The table lists the maximum gap near the Fermi level and substitution energy of 12 point defects in crystals that contain indium, calculated with PBEsol in the unnamed code.

```
crystal     crystal structure                             defect  max. gap near the Fermi level (eV)  substitution energy (eV)
GaIn3O6                    R3         Si-doped, cell of 40 atoms                                 1.2                      -1.8
In2S3                    R-3c         Ir-doped, cell of 30 atoms                                 0.3                       0.7
Ga5In2P7                 Imm2         Cd-doped, cell of 28 atoms                                 0.9                       0.9
GaIn5S6                     –  Zn-doped, sheet, cell of 36 atoms                                 1.5                       1.0
InP               zinc blende         Ru-doped, cell of 32 atoms                                 0.4                       1.6
Al5In3P8                   Cm         Ge-doped, cell of 32 atoms                                 0.9                       1.9
CuInS2                  I-42d         Se-doped, cell of 32 atoms                                 0.3                       2.2
Sc3Ga2InN6                 Cm         Pb-doped, cell of 48 atoms                                 1.0                       2.7
MgHfIn2O6               P-3m1         Sb-doped, cell of 40 atoms                                 0.7                       3.1
MgIn2S4                spinel         Ag-doped, cell of 28 atoms                                 1.5                       3.3
AlGa2InO6                  Cm         Cd-doped, cell of 30 atoms                                 1.9                       4.4
YSc4InN6                   Cm         Sn-doped, cell of 24 atoms                                 0.8                       5.1
```

In this table the maximum gap near the Fermi level and the substitution energy show no clear relation. The 5 crystals that contain gallium have a mean maximum gap near the Fermi level of 1.3 eV, against 0.7 eV for the others. The defects are neutral, and their energies are for atoms exchanged with the pure elements.